# Formation energy and mean nearest-neighbour distance, calculated for crystals that contain cadmium

We calculated formation energy and mean nearest-neighbour distance for 7 crystals that contain cadmium with rev-vdW-DF2, running VASP. The values follow. The mean atomic mass is not a calculated result but follows from the formula.

```
crystal             formation energy (eV/atom)  mean atomic mass (u)  mean nearest-neighbour distance (Å)
MgCdO2 (P4/mmm)                          -1.67                    42                                2.116
MgCdSnO3 (P4mm)                          -1.53                    51                                2.141
HfCdGe2O5 (P3m1)                         -1.70                    57                                2.101
CdSnBr2O2 (P4mm)                         -1.09                    70                                2.468
CdHgS2 (R3m)                             -0.29                    94                                2.543
Cd3SnTe2Se2 (P4mm)                       -0.37                   109                                2.889
InCd (Cmmm)                               0.03                   114                                3.194
```

Formation energy ranges from -1.70 eV/atom for HfCdGe2O5 to 0.03 eV/atom for InCd. Broadly, formation energy rises with mean nearest-neighbour distance. Cd3SnTe2Se2 and CdHgS2 go against this tendency. The mean nearest-neighbour distance of Cd3SnTe2Se2 is 2.889 Å and that of CdHgS2 is 2.543 Å, but the formation energy of Cd3SnTe2Se2, -0.37 eV/atom, is lower than that of CdHgS2, -0.29 eV/atom. Averaged over the 4 crystals that contain oxygen, the formation energy is -1.50 eV/atom, against -0.21 eV/atom for the rest.